### Table of Fermi velocity and density of states near the Fermi level for crystals of space group I4/mmm

For 11 crystals of space group I4/mmm, the table gives the Fermi velocity and density of states near the Fermi level as calculated in VASP at the rSCAN level. The geometries used here come from earlier relaxations with PBE. Mean atomic masses need no calculation of the kind above. They are read off the chemical formula.

```
crystal  mean Fermi velocity (×10⁵ m/s)  DOS within 0.2 eV of the Fermi level (states/eV per atom)  mean atomic mass (u)
Ni2W                              1.821                                                       0.59                100.41
AlCo2Ni                           2.688                                                       0.93                 50.89
VNi2                              2.700                                                       0.65                 56.11
MnCo2Ni                           2.816                                                       0.79                 57.87
InCo2Ni                           3.519                                                       0.77                 72.84
FePd3                             3.760                                                       0.54                 93.78
Co2NiPt                           4.106                                                       0.77                 92.91
TaNi2                             4.461                                                       0.40                 99.45
BaSi2                             9.039                                                       0.36                 64.50
Pt2Si                            11.082                                                       0.24                139.41
In                               15.219                                                       0.44                114.82
```

There is a tendency for the Fermi velocity to be lower when the density of states near the Fermi level is higher. The tendency does not hold for MnCo2Ni and Ni2W. Although MnCo2Ni has a higher density of states near the Fermi level (0.79 states/eV per atom against 0.59 states/eV per atom), its Fermi velocity of 2.816 ×10⁵ m/s is higher than the 1.821 ×10⁵ m/s of Ni2W.